### Calculated layer spacing, mean nearest-neighbour distance and band gap of sheets that contain gallium

We calculated the layer spacing, mean nearest-neighbour distance and band gap of 11 sheets that contain gallium with PBE+D3(BJ), using GPAW 26.7.0. The values are collected below.

| crystal | form | layer spacing (Å) | mean nearest-neighbour distance (Å) | band gap (eV) |
|---|---|---|---|---|
| GaTlTeSe | turned 180°, Te over a hollow | 8.179 | 2.66 | 0.000 |
| NbGaSe2S2 | 2 layers | 5.876 | 2.44 | 0.000 |
| GaSbSe2S | turned 180°, Se over Sb | 9.200 | 2.62 | 0.454 |
| GaIn3Te4 | 3 layers | 8.575 | 2.73 | 0.624 |
| Ga2In2TeSe3 | 2 layers | 8.311 | 2.55 | 0.984 |
| GaIn5Se5S | 2 layers | 8.268 | 2.58 | 1.167 |
| GaSe | parallel, Se over Ga | 7.965 | 2.47 | 1.502 |
| Ga8Se7S | 2 layers | 7.936 | 2.45 | 1.525 |
| Ga8Se5S3 | 2 layers | 7.893 | 2.41 | 1.683 |
| GaS | turned 180°, S over a hollow | 7.708 | 2.36 | 2.092 |
| GaTeCl | 3 layers | 7.166 | 2.37 | 2.189 |

The largest layer spacing in the table belongs to GaSbSe2S (9.200 Å), the smallest to NbGaSe2S2 (5.876 Å). The layer spacing and the mean nearest-neighbour distance tend to rise together: where the layer spacing is larger, the mean nearest-neighbour distance is usually larger. Compare Ga2In2TeSe3 and GaTlTeSe: the layer spacing of Ga2In2TeSe3 is larger (8.311 Å against 8.179 Å), while its mean nearest-neighbour distance of 2.55 Å is smaller than the 2.66 Å of GaTlTeSe.